# Comparison of crystals of space group P3m1 by calculated density and volume per atom

Listed below are the density and volume per atom of 16 crystals of space group P3m1, as calculated with PBE in CP2K. The mean atomic mass listed in the table is obtained from the formula alone, not from the calculations.

```
crystal,density (g/cm³),volume per atom (Å³),mean atomic mass (u)
NbSiC2,4.9,12.371,36
Si3Pb4C,6.7,28.510,116
Al2GaAsP2,3.3,21.821,43
YAl2N3,3.9,13.079,31
Zn3CdSe4,5.1,25.307,78
CuPt,15.2,14.111,129
AlGa5Sb3As3,4.9,27.087,80
InBN2,5.9,10.866,38
NbVCO,6.9,10.278,43
AlBSb2,4.8,24.254,70
CdPbTe2,5.6,42.298,144
HfNbCN,10.7,11.527,74
ZrSiGe2,4.3,25.546,66
Nb3Al2W3C4,10.0,12.963,78
Ga2SbAs,5.1,27.211,84
Si2Ge3Sn7,5.0,30.678,92
```

Values of the volume per atom range from 10.278 Å³ for NbVCO to 42.298 Å³ for CdPbTe2. Crystals with a higher mean atomic mass tend to have a larger volume per atom as well. The tendency does not hold for CuPt and AlGa5Sb3As3. With a mean atomic mass of 129 u, CuPt exceeds AlGa5Sb3As3 (80 u), but its volume per atom, 14.111 Å³, is smaller than that of AlGa5Sb3As3, 27.087 Å³. A further exception is given by NbVCO and YAl2N3: NbVCO has the higher mean atomic mass (43 u against 31 u), yet its volume per atom of 10.278 Å³ is smaller than that of YAl2N3 (13.079 Å³).